Table of mean nearest-neighbour distance, elastic constant C11 and elastic constant C33 for crystals that contain nickel

The table lists the mean nearest-neighbour distance, elastic constant C11 and elastic constant C33 of 14 crystals that contain nickel, as calculated with PET-OMat-S in UPET 0.3.1. Calculations of this kind do not show whether all of these crystals can be made, and some of them exist only on paper.

| crystal | mean nearest-neighbour distance (Å) | C11 (GPa) | C33 (GPa) |
|---|---|---|---|
| Cs4MnNi3F12 (R-3m) | 2.262 | 76.9 | 99 |
| Zn5NiO6 (P3m1) | 1.999 | 179.1 | 176 |
| Co4NiSi10 (I4/mmm) | 2.312 | 259.7 | 225 |
| Al3Ni12Hg (P4/mmm) | 2.510 | 230.5 | 226 |
| Sr2NiOsO6 (P4/mmm) | 2.113 | 199.8 | 234 |
| Ta3Co2NiSi3 (P3m1) | 2.396 | 265.3 | 271 |
| MnCoNi (P3m1) | 2.431 | 283.1 | 289 |
| MnCo2Ni2 (R-3m) | 2.480 | 300.8 | 308 |
| NiCuMo (P3m1) | 2.557 | 225.2 | 308 |
| Co5Ni2Pt3 (P3m1) | 2.504 | 371.9 | 323 |
| FeNi2Ir (P-3m1) | 2.531 | 355.0 | 355 |
| Ni2Mo (I4/mmm) | 2.526 | 190.3 | 367 |
| FeCoNi6 (R-3m) | 2.420 | 313.6 | 376 |
| CoNiB2 (I-4m2) | 1.937 | 368.4 | 504 |

On the whole, a higher elastic constant C33 goes together with a higher elastic constant C11 in this table. One exception concerns Ni2Mo and Ta3Co2NiSi3. The elastic constant C33 is higher for Ni2Mo (367 GPa) than for Ta3Co2NiSi3 (271 GPa), while the elastic constant C11 of Ni2Mo, at 190.3 GPa, is lower than that of Ta3Co2NiSi3, at 265.3 GPa. The highest elastic constant C11 in the table belongs to Co5Ni2Pt3, at 371.9 GPa, and the lowest to Cs4MnNi3F12, at 76.9 GPa.